The density and Poisson's ratio in this table rest on calculations with HSE06+D3 in VASP and cover 10 crystals that contain sulfur. Unlike the other columns, the mean atomic mass follows directly from the formula, not from the calculations.

<table>
<tr><th>crystal</th><th>structure</th><th>density (g/cm³)</th><th>Poisson's ratio</th><th>mean atomic mass (u)</th></tr>
<tr><td>Zr2SeS3</td><td>P-3m1</td><td>4.132</td><td>0.220</td><td>59.6</td></tr>
<tr><td>Zr2Se3S</td><td>P-3m1</td><td>4.936</td><td>0.214</td><td>75.2</td></tr>
<tr><td>AlGePS</td><td>P3m1</td><td>3.039</td><td>0.246</td><td>40.7</td></tr>
<tr><td>AlSnPS</td><td>P3m1</td><td>3.501</td><td>0.252</td><td>52.2</td></tr>
<tr><td>CSO</td><td>R3m</td><td>1.453</td><td>0.279</td><td>20.0</td></tr>
<tr><td>AlSiPS</td><td>P3m1</td><td>2.277</td><td>0.253</td><td>29.5</td></tr>
<tr><td>Al2SeS</td><td>Cm</td><td>2.683</td><td>0.243</td><td>41.2</td></tr>
<tr><td>ZrSeS</td><td>P2/m</td><td>4.543</td><td>0.220</td><td>67.4</td></tr>
<tr><td>ZrS2</td><td>CdI2 type</td><td>3.708</td><td>0.223</td><td>51.8</td></tr>
<tr><td>ScSiS3</td><td>P-31m</td><td>2.573</td><td>0.256</td><td>33.8</td></tr>
</table>

At 0.279, the Poisson's ratio of CSO is the highest in the table. The lowest Poisson's ratio belongs to Zr2Se3S, with 0.214. As a rule, the Poisson's ratio is lower where the density is higher, with some exceptions. AlSnPS runs against this trend. Its density is higher than that of Al2SeS (3.501 g/cm³ against 2.683 g/cm³), yet its Poisson's ratio is higher (0.252 against 0.243).